The following table contains calculated product of resistivity and mean free path, Drude plasma energy and mean nearest-neighbour distance for 6 elemental crystals. All calculations used PBEsol and were run in Quantum ESPRESSO.

```
crystal	resistivity × mean free path (×10⁻¹⁶ Ω m²)	Drude plasma energy (eV)	mean nearest-neighbour distance (Å)
Ga (Cmce)	15.04	6.352	2.47
Ag (R-3m)	8.43	8.959	2.85
Sb (R-3m)	72.14	2.488	2.93
Sn (I4_1/amd)	8.19	9.193	3.02
Li (Cmcm)	9.78	6.481	3.05
K (bcc)	21.10	4.306	4.46
```

Across the table, the mean nearest-neighbour distance is largest for K (4.46 Å) and smallest for Ga (2.47 Å). We find no consistent trend linking the mean nearest-neighbour distance to the product of resistivity and mean free path among the entries listed.